**Crystals that contain vanadium: calculated degree of spin polarisation near the Fermi level and maximum atomic spin moment**

For 9 crystals that contain vanadium, the degree of spin polarisation near the Fermi level and maximum atomic spin moment were calculated with LDA in GPAW 26.7.0. The values are collected in the following table. All calculations start from structures relaxed beforehand with PBE+D3(BJ). The mean atomic mass requires no calculation, since it is determined by the formula alone.

```
crystal           degree of spin polarisation (%)  mean atomic mass (u)  max. spin moment of an atom (μB)
V2AsPS6 (Cm)                                   90                  40.0                               1.7
VGaSe2O2 (P-6m2)                               15                  51.8                               0.2
VPt2S6 (C2/m)                                  78                  70.4                               1.1
ZrHfVSe6 (P3m1)                                53                  88.3                               1.1
VWSe4 (P-6m2)                                   6                  91.8                               0.1
VPtSe4 (P2/m)                                  62                  93.7                               1.2
Hf2VSe6 (C2/m)                                 68                  98.0                               1.0
ScVI6 (P-31m)                                 100                 107.2                               1.8
VPt2Te6 (C2/m)                                 50                 134.1                               1.6
```

- In general, a larger maximum atomic spin moment goes with a higher degree of spin polarisation near the Fermi level, although the trend is not strict.
- The trend does not hold for VPt2Te6 and Hf2VSe6. Although the maximum atomic spin moment of VPt2Te6 is larger, at 1.6 μB compared with 1.0 μB, its degree of spin polarisation near the Fermi level is lower: 50 % against 68 %.
- The maximum atomic spin moment ranges from 0.1 μB for VWSe4 to 1.8 μB for ScVI6.
- A mean maximum atomic spin moment of 0.7 μB is found for the 5 crystals that contain selenium, compared with 1.6 μB for the rest.

Calculations such as these cannot establish that every crystal here can be made, and some of the crystals exist only on paper.